The elastic constant C33, density and elastic constant C13 of 6 crystals that contain copper in this table come from PBEsol calculations in VASP 6.6.1.

```
crystal   structure  C33 (GPa)  density (g/cm³)  C13 (GPa)
Cu2AgIr      P4/mmm      279.1            13.37        182
Cu2Si         P-62m      215.8             7.17        100
Al6CuW       P4/mmm      180.6             5.71         85
AlCuAg2        P3m1      204.8             8.46         84
In2Cu     CdI2 type      132.0             8.09         52
NaTiCuN2      P-4m2      104.6             3.92         24
```

Where the elastic constant C33 is higher, the density is usually higher too. Cu2Si does not fit this trend. Its elastic constant C33 is higher than that of AlCuAg2 (215.8 GPa against 204.8 GPa), yet its density is lower (7.17 g/cm³ against 8.46 g/cm³).